**Calculated density, volume per atom and Fermi velocity for crystals that contain lead**

This section looks at 12 crystals that contain lead. For each of them, the density, volume per atom and Fermi velocity were calculated with WC, using GPAW 26.7.0.

```
crystal	structure	density (g/cm³)	volume per atom (Å³)	mean Fermi velocity (×10⁵ m/s)
LiPb	CsCl type	8.130	21.870	14.1
AuPb	NiAs type	13.451	24.947	11.9
YPbBi2	P4/mmm	10.317	28.733	7.1
GeSnPb2	P-4m2	7.266	34.609	6.9
LaPbBi2	P4/mmm	10.569	30.010	6.5
RhPbAsP	P3m1	7.423	23.263	6.1
IrPbAsP	P3m1	8.837	23.738	5.9
PbSe	CsCl type	9.363	25.376	5.3
RuPbAsP	P3m1	7.473	23.008	5.2
OsPbAsP	P3m1	8.831	23.662	4.7
GeSn2Pb	P3m1	6.527	32.899	4.1
CoPb	CsCl type	12.906	17.121	3.8
```

In this table, there is no clear relation between the volume per atom and the density. In a crystal, density equals the average mass of an atom divided by the volume each atom occupies. Using u for mass and Å³ for volume, a factor of 1.6605 converts this ratio to g/cm³.